The table below lists the elastic constant C11, density and elastic constant C44 of 13 crystals that contain silicon, all calculated with WC in SIESTA 5.4.2.

```
crystal	C11 (GPa)	density (g/cm³)	C44 (GPa)
WSi2 (I4/mmm)	431.78	9.85	206.6
SiC (wurtzite)	500.51	3.17	154.0
MoSi2 (P6_222)	425.60	6.29	144.0
ZnSiAs2 (I-42d)	125.35	4.68	57.7
Si3As4 (P-43m)	105.29	4.20	53.0
Mg2Si (antifluorite)	125.46	1.97	47.5
ZnCu2SiS4 (I-4)	126.68	4.09	46.9
SrSi2 (CdI2 type)	128.23	3.45	45.2
SiGe (P-6m2)	160.17	3.85	40.9
MgSiAs2 (I-42d)	97.23	3.53	40.3
Cu2HgSiSe4 (I-42m)	96.56	6.26	29.9
Si3Bi4 (P-43m)	60.21	7.03	21.0
ZnSiTe3 (R3c)	87.60	6.11	10.4
```

As a rule, crystals with a higher elastic constant C11 also tend to have a higher elastic constant C44, though the tendency is not strict. Compare SiGe with ZnSiAs2. Although SiGe has the higher elastic constant C11 (160.17 GPa versus 125.35 GPa), its elastic constant C44 of 40.9 GPa is lower than that of ZnSiAs2, which is 57.7 GPa. The elastic constant C11 spans a range from 60.21 GPa for Si3Bi4 to 500.51 GPa for SiC.